The table lists the maximum zone-centre phonon frequency without LO shift, transverse speed of sound, Young's modulus and minimum optical phonon frequency of 11 crystals that contain platinum, all calculated with PET-OMAD-S in UPET 0.3.1.

```json
[
  {"crystal": "GaInPt", "structure": "half-Heusler", "max. phonon at Γ, no LO shift (cm⁻¹)": 159.9, "transverse speed of sound (km/s)": 1.417, "Young's modulus (GPa)": 60.40, "min. optical phonon at Γ (cm⁻¹)": 133},
  {"crystal": "PdPtTe4", "structure": "P2_1/c", "max. phonon at Γ, no LO shift (cm⁻¹)": 170.5, "transverse speed of sound (km/s)": 1.455, "Young's modulus (GPa)": 55.68, "min. optical phonon at Γ (cm⁻¹)": 46},
  {"crystal": "MgPt", "structure": "WC type", "max. phonon at Γ, no LO shift (cm⁻¹)": 306.5, "transverse speed of sound (km/s)": 1.522, "Young's modulus (GPa)": 74.02, "min. optical phonon at Γ (cm⁻¹)": 172},
  {"crystal": "InPt2As", "structure": "Pmn2_1", "max. phonon at Γ, no LO shift (cm⁻¹)": 236.8, "transverse speed of sound (km/s)": 1.620, "Young's modulus (GPa)": 98.74, "min. optical phonon at Γ (cm⁻¹)": 51},
  {"crystal": "ZnPt3", "structure": "Cu3Au type", "max. phonon at Γ, no LO shift (cm⁻¹)": 192.3, "transverse speed of sound (km/s)": 1.938, "Young's modulus (GPa)": 189.03, "min. optical phonon at Γ (cm⁻¹)": 111},
  {"crystal": "HfPtGe", "structure": "half-Heusler", "max. phonon at Γ, no LO shift (cm⁻¹)": 180.8, "transverse speed of sound (km/s)": 2.120, "Young's modulus (GPa)": 156.24, "min. optical phonon at Γ (cm⁻¹)": 169},
  {"crystal": "Pt3W2Ge", "structure": "Cm", "max. phonon at Γ, no LO shift (cm⁻¹)": 246.9, "transverse speed of sound (km/s)": 2.188, "Young's modulus (GPa)": 244.87, "min. optical phonon at Γ (cm⁻¹)": 72},
  {"crystal": "LiPt3", "structure": "Cu3Au type", "max. phonon at Γ, no LO shift (cm⁻¹)": 375.6, "transverse speed of sound (km/s)": 2.404, "Young's modulus (GPa)": 262.05, "min. optical phonon at Γ (cm⁻¹)": 124},
  {"crystal": "TaPt", "structure": "P4/mmm", "max. phonon at Γ, no LO shift (cm⁻¹)": 159.5, "transverse speed of sound (km/s)": 2.477, "Young's modulus (GPa)": 309.51, "min. optical phonon at Γ (cm⁻¹)": 113},
  {"crystal": "VPt", "structure": "Pmma", "max. phonon at Γ, no LO shift (cm⁻¹)": 264.5, "transverse speed of sound (km/s)": 2.844, "Young's modulus (GPa)": 309.99, "min. optical phonon at Γ (cm⁻¹)": 96},
  {"crystal": "Al3PtRh2", "structure": "Cmmm", "max. phonon at Γ, no LO shift (cm⁻¹)": 333.2, "transverse speed of sound (km/s)": 2.975, "Young's modulus (GPa)": 227.50, "min. optical phonon at Γ (cm⁻¹)": 102}
]
```

Crystals with a higher transverse speed of sound tend to have a higher Young's modulus as well. One exception is Al3PtRh2, which has a higher transverse speed of sound than LiPt3 (2.975 km/s against 2.404 km/s) but a lower Young's modulus (227.50 GPa against 262.05 GPa). Among these crystals, GaInPt has the lowest transverse speed of sound, 1.417 km/s, and Al3PtRh2 the highest, 2.975 km/s.